**Calculation of effective hole mass, density and volume per atom for crystals that contain tin**

For 7 crystals that contain tin, the effective hole mass, density and volume per atom were calculated with HSE06 using VASP, and the values are given below.

| crystal | hole mass (mₑ) | density (g/cm³) | volume per atom (Å³) |
|---|---|---|---|
| SnSeS (Pc) | 0.8 | 4.0 | 31.695 |
| GeSnS4 (P222_1) | 0.7 | 3.3 | 26.947 |
| Cu2HgSnSeS3 (Cm) | 0.3 | 5.8 | 22.358 |
| Be2SiSnSb2As2 (P1) | 0.2 | 5.0 | 23.080 |
| Be2SiSnSb3As (P1) | 0.2 | 5.1 | 24.563 |
| CdAu2SnS4 (I-42m) | 0.1 | 6.5 | 24.186 |
| SiSn (zinc blende) | 0.1 | 4.5 | 27.058 |

A tendency is seen for the volume per atom to fall as the density rises: a higher density mostly goes with a smaller volume per atom. One exception is given by SnSeS, whose density (4.0 g/cm³) is higher than that of GeSnS4 (3.3 g/cm³) while its volume per atom (31.695 Å³) is larger than that of GeSnS4 (26.947 Å³). SnSeS is the denser of the two, although its volume per atom is larger. This is explained by its heavier atoms: the mean atomic mass is 76.6 u for SnSeS, against 53.3 u for GeSnS4. Since density is the mean atomic mass divided by the volume per atom, the higher mass outweighs the larger volume. For CdAu2SnS4 a density of 6.5 g/cm³ was obtained, the highest in the set, and for GeSnS4 one of 3.3 g/cm³, the lowest.